## Density and mean nearest-neighbour distance for a set of crystals of space group Pmm2 that contain oxygen

This table holds calculated values for 7 crystals of space group Pmm2 that contain oxygen. It gives their density and mean nearest-neighbour distance. PBE in VASP 6.6.1 was used. The mean atomic mass comes from the formula, not from the calculations.

| crystal | density (g/cm³) | mean nearest-neighbour distance (Å) | mean atomic mass (u) |
|---|---|---|---|
| Na5In3O4 | 3.9 | 2.27 | 43.6 |
| Ba2NbAlO6 | 6.2 | 2.14 | 49.1 |
| WMoO6 | 5.4 | 1.82 | 47.0 |
| Zn6B2C3O3 | 5.0 | 1.76 | 35.6 |
| CrW3O12 | 5.9 | 1.79 | 49.7 |
| Li2TiMoO6 | 3.3 | 1.82 | 25.4 |
| YTlSeO | 5.4 | 2.50 | 97.1 |

Crystals with a higher mean atomic mass mostly have a higher density. One exception is YTlSeO. It has a higher mean atomic mass than Ba2NbAlO6 (97.1 u against 49.1 u), but a lower density (5.4 g/cm³ against 6.2 g/cm³).

YTlSeO is less dense than Ba2NbAlO6 because its atoms take up more room. The volumes per atom are 29.64 Å³ and 13.13 Å³. This outweighs the heavier atoms of YTlSeO. The density is highest for Ba2NbAlO6 (6.2 g/cm³) and lowest for Li2TiMoO6 (3.3 g/cm³).